The table below lists the lattice parameter a, isotopically pure lattice thermal conductivity at 300 K and heat capacity at 300 K of 12 crystals of space group Pm-3m, all calculated with PBEsol in VASP 6.6.1.

| crystal | a (Å) | lattice thermal conductivity at 300 K, single isotopes (W/(m K)) | isobaric heat capacity at 300 K (J/(K·mol of atoms)) |
|---|---|---|---|
| Na8Se3S | 6.69 | 3.3 | 24.54 |
| Na8SeS3 | 6.56 | 3.5 | 24.31 |
| Li8Se3S | 5.87 | 7.7 | 22.04 |
| Li8SeS3 | 5.73 | 8.2 | 21.55 |
| Mg4Se3S | 5.38 | 9.0 | 23.98 |
| K3IO | 5.27 | 0.7 | 24.95 |
| Sr3BiN | 5.18 | 2.7 | 24.04 |
| SrCa3O4 | 4.88 | 9.9 | 22.05 |
| Ca3BiN | 4.85 | 5.0 | 23.20 |
| CaMg3O4 | 4.40 | 13.7 | 20.37 |
| MgZn3O4 | 4.26 | 12.2 | 21.36 |
| Mg3ZnO4 | 4.23 | 23.3 | 19.73 |

In terms of isotopically pure lattice thermal conductivity at 300 K, the table spans from K3IO, at 0.7 W/(m K), up to Mg3ZnO4, at 23.3 W/(m K). The isotopically pure lattice thermal conductivity at 300 K and the heat capacity at 300 K broadly move in opposite directions: where the isotopically pure lattice thermal conductivity at 300 K is higher, the heat capacity at 300 K is usually lower. Not every pair follows this pattern. Although Mg4Se3S has a higher isotopically pure lattice thermal conductivity at 300 K than Li8Se3S, 9.0 W/(m K) versus 7.7 W/(m K), its heat capacity at 300 K of 23.98 J/(K·mol of atoms) is higher than that of Li8Se3S, which is 22.04 J/(K·mol of atoms). SrCa3O4 and Li8SeS3 form one more exception. The isotopically pure lattice thermal conductivity at 300 K is higher for SrCa3O4 (9.9 W/(m K)) than for Li8SeS3 (8.2 W/(m K)), whereas the heat capacity at 300 K of SrCa3O4 is higher, with 22.05 J/(K·mol of atoms) against 21.55 J/(K·mol of atoms) for Li8SeS3.